Mean nearest-neighbour distance and band gap for a set of films that contain antimony

Calculations with VASP 6.6.1 at the PBEsol level have now been completed for 15 films that contain antimony, and the table gives their mean nearest-neighbour distance and band gap.

| crystal | crystal structure | film | mean nearest-neighbour distance (Å) | band gap (eV) |
|---|---|---|---|---|
| SbAs(11-20) | R3m | 14.2 Å | 2.6553 | 0.0 |
| OsSb2(100) | – | 9 Å, Sb at the surface | 2.5689 | 0.0 |
| BiSb(001) | P2/m | 12.8 Å | 2.9468 | 0.0 |
| Pb5Sb(10-10) | R32 | 6.9 Å | 3.1559 | 0.0 |
| Na2LiSbO4(11-20) | P-6m2 | 9.0 Å | 1.9951 | 0.0 |
| GeSb2Te4(10-11) | R-3m | 7.3 Å | 2.8192 | 0.0 |
| Mn2Sb(100) | P4/nmm | 9.7 Å | 2.5059 | 0.0 |
| MnSb(11-20) | NiAs type | 8.0 Å | 2.6539 | 0.0 |
| GaIn2Sb2As(010) | Imm2 | 8.6 Å | 2.7613 | 0.0 |
| Al5Sb4As(11-20) | R3m | 6.4 Å | 2.6027 | 0.0 |
| GaIn2Sb3(010) | Imm2 | 13.5 Å | 2.7162 | 0.3 |
| GaSb(11-20) | wurtzite | 6.5 Å | 2.6351 | 0.5 |
| Ga3SbAs2(100) | I-4m2 | 8.2 Å | 2.4771 | 0.6 |
| AlSb(110) | zinc blende | 8.7 Å | 2.6592 | 0.6 |
| Li3Sb(110) | Fm-3m | 11.5 Å | 2.7171 | 0.9 |

Here, band gap seems unrelated to mean nearest-neighbour distance.